Below you'll find elastic constant C11, Poisson's ratio and Young's modulus of 9 crystals of two elements, as calculated with r2SCAN in the unnamed plane-wave code. The column for mean atomic mass doesn't depend on the calculations at all, only on the formula.

| crystal | mean atomic mass (u) | C11 (GPa) | Poisson's ratio | Young's modulus (GPa) |
|---|---|---|---|---|
| Au3Pd (Cu3Au type) | 174 | 174 | 0.4413 | 56.6 |
| YBi (rock salt) | 149 | 138 | 0.2452 | 89.0 |
| ZrAl3 (Cu3Au type) | 43 | 197 | 0.2270 | 182.3 |
| ScAl3 (Cu3Au type) | 31 | 194 | 0.1748 | 183.4 |
| AlNi3 (Cu3Au type) | 51 | 276 | 0.2843 | 262.1 |
| Ta2Pt (I4/mcm) | 186 | 394 | 0.3038 | 295.3 |
| WO (Pm-3m) | 100 | 579 | 0.3372 | 317.9 |
| WSi2 (P6_222) | 80 | 466 | 0.2169 | 403.9 |
| WO2 (rutile) | 72 | 470 | 0.2795 | 419.5 |

Of all entries, Au3Pd shows the highest Poisson's ratio, 0.4413, and ScAl3 the lowest, 0.1748. Crystals with a higher Poisson's ratio mostly have a higher mean atomic mass as well, though not in every case. An exception shows up with AlNi3, whose Poisson's ratio of 0.2843 is higher than that of YBi (0.2452). Its mean atomic mass, 51 u, is nonetheless lower than the 149 u of YBi.